## Calculated values of maximum atomic spin moment and maximum gap near the Fermi level for point defects in crystals that contain antimony

The following table collects the calculated maximum atomic spin moment and maximum gap near the Fermi level of 6 point defects in crystals that contain antimony. The calculations were carried out in CP2K 2026.2 at the PBE level. Structural relaxation preceded the calculations and was carried out with r2SCAN.

```
crystal   crystal structure                                      defect  max. spin moment of an atom (μB)  max. gap near the Fermi level (eV)
Mg6SbAs3                 Cm  Mg vacancy (site 1 of 6), cell of 29 atoms                              0.00                                0.68
ScSbO4                  I-4                  Cd-doped, cell of 48 atoms                              0.20                                3.20
Na3SbO4               P-43n                  Ge-doped, cell of 32 atoms                              0.24                                2.43
Tl3SbS3                 R3m                   P-doped, cell of 28 atoms                              0.59                                0.94
TiCoSb         half-Heusler            F interstitial, cell of 25 atoms                              0.64                                0.28
MgSb2O6            P4_2/mnm                   N-doped, cell of 36 atoms                              0.93                                1.28
```

A relation between the maximum atomic spin moment and the maximum gap near the Fermi level is not apparent from these data. The maximum atomic spin moment ranges from 0.00 μB for the Mg vacancy in Mg6SbAs3 to 0.93 μB for N-doped MgSb2O6.